The mean nearest-neighbour distance and degree of spin polarisation near the Fermi level of crystals that contain lanthanum from calculation

The calculations used PBE as implemented in VASP 6.6.1. They were carried out for 17 crystals that contain lanthanum. The table gives the resulting mean nearest-neighbour distance and degree of spin polarisation near the Fermi level.

| crystal | structure | mean nearest-neighbour distance (Å) | degree of spin polarisation (%) |
|---|---|---|---|
| La2AlFeO6 | R-3 | 2.03 | 32.3 |
| LaYFe2O6 | R32 | 2.04 | 68.0 |
| La2MnCoO6 | R-3 | 2.04 | 96.0 |
| La2MnFeO6 | R-3 | 2.05 | 99.9 |
| La2CrFeO6 | R-3 | 2.07 | 11.3 |
| NaLaRu2O6 | Amm2 | 2.09 | 3.2 |
| LiLaRu2O6 | P4/mmm | 2.10 | 14.3 |
| CaLa2MoO6 | R-3 | 2.14 | 100.0 |
| LaVSO2 | P4/mmm | 2.22 | 45.9 |
| LaCrPO | P4/nmm | 2.36 | 25.4 |
| LaTiFe4Si4 | C2/m | 2.38 | 15.3 |
| La2FeMoPb2 | P-4m2 | 2.96 | 23.4 |
| LaTiPt2 | Heusler | 2.99 | 50.8 |
| LaNdBi2 | R-3m | 3.30 | 84.8 |
| LaNd | R-3m | 3.68 | 50.1 |
| LaTm | WC type | 3.68 | 70.0 |
| LaSm | R-3m | 3.73 | 64.9 |

Sorting the crystals by mean nearest-neighbour distance does not put them in any clear order of degree of spin polarisation near the Fermi level. Compare La2MnFeO6 with La2CrFeO6. Their mean nearest-neighbour distances nearly match, 2.05 Å against 2.07 Å. Their degrees of spin polarisation near the Fermi level, 99.9 % and 11.3 %, are clearly apart.